Below are Poisson's ratio, Young's modulus and mean nearest-neighbour distance of 13 crystals of space group P4mm, calculated with PET-OMat-S using UPET 0.3.1.

| crystal | Poisson's ratio | Young's modulus (GPa) | mean nearest-neighbour distance (Å) |
|---|---|---|---|
| ScAl2GaN4 | 0.21 | 371 | 2.021 |
| Hf2TiVN4 | 0.27 | 339 | 2.087 |
| Ta2SeSN2 | 0.32 | 198 | 2.333 |
| MnFe2Co | 0.22 | 220 | 2.451 |
| PdPtSiGe | 0.36 | 118 | 2.490 |
| GaCoCuRu | 0.35 | 158 | 2.516 |
| Al3CoNiPt | 0.33 | 171 | 2.522 |
| AlNiCuW | 0.30 | 217 | 2.527 |
| Al6Ni2PtRh3 | 0.33 | 185 | 2.562 |
| Fe2PdPt | 0.40 | 100 | 2.583 |
| TiTaCo3Ru3 | 0.32 | 245 | 2.594 |
| NbCuRhRu | 0.35 | 192 | 2.645 |
| LaSmSb2Te2 | 0.37 | 43 | 3.186 |

A higher Young's modulus usually goes with a lower Poisson's ratio. NbCuRhRu and Al3CoNiPt go against this: NbCuRhRu has the higher Young's modulus (192 GPa vs 171 GPa), yet its Poisson's ratio is higher (0.35 vs 0.33). Split the table: the 3 crystals that contain nitrogen average 303 GPa in Young's modulus, the others 165 GPa. The highest Young's modulus belongs to ScAl2GaN4 (371 GPa) and the lowest to LaSmSb2Te2 (43 GPa).